For 6 crystals of space group R3m that contain platinum I give here the density of states near the Fermi level, lattice parameter c and density. The values come from my own calculations with PBEsol, run in CP2K 2026.2.

```
crystal,DOS within 0.2 eV of the Fermi level (states/eV per atom),c (Å),density (g/cm³)
Sr2ZnPt,0.6,23.119,5.591
Sr2LiPt,0.6,23.066,4.892
Sr2HgPt,0.6,22.107,6.701
Sr2AgPt,0.6,22.383,5.804
NiPtTe2,0.5,19.512,9.837
Sr2CdPt,0.6,22.527,5.674
```

A larger lattice parameter c mostly goes with a lower density in this table. The density of Sr2ZnPt is higher than that of Sr2LiPt (5.591 g/cm³ against 4.892 g/cm³), even though Sr2ZnPt has the larger lattice parameter c (23.119 Å against 23.066 Å). In the series Sr2ZnPt 5.591 g/cm³, Sr2CdPt 5.674 g/cm³, Sr2HgPt 6.701 g/cm³ a single element is replaced by the next one down its group each time, and each replacement raises the density. The density ranges from 4.892 g/cm³ for Sr2LiPt to 9.837 g/cm³ for NiPtTe2.